We calculated the mean nearest-neighbour distance, lattice parameter c and density of 6 crystals of space group I4/mmm that contain arsenic with vdW-DF-C09, using SIESTA 5.4.2. The results are given in the table. The mean atomic mass needs no calculation. It follows from the formula.

| crystal | mean nearest-neighbour distance (Å) | c (Å) | density (g/cm³) | mean atomic mass (u) |
|---|---|---|---|---|
| PdAs2 | 2.717 | 11.6444 | 7.975 | 85.42 |
| WAs2 | 2.683 | 11.0115 | 10.273 | 111.23 |
| TaAs2 | 2.774 | 8.6212 | 10.896 | 110.26 |
| NbAs2 | 2.772 | 8.6059 | 7.967 | 80.92 |
| MoAs2 | 2.750 | 8.5744 | 8.360 | 81.93 |
| Na4AsBr | 3.030 | 7.7117 | 2.431 | 41.13 |

There is a tendency for the lattice parameter c to increase with the mean atomic mass. The tendency does not hold for WAs2 and PdAs2. Although the mean atomic mass of WAs2 is higher (111.23 u against 85.42 u), its lattice parameter c is smaller (11.0115 Å against 11.6444 Å).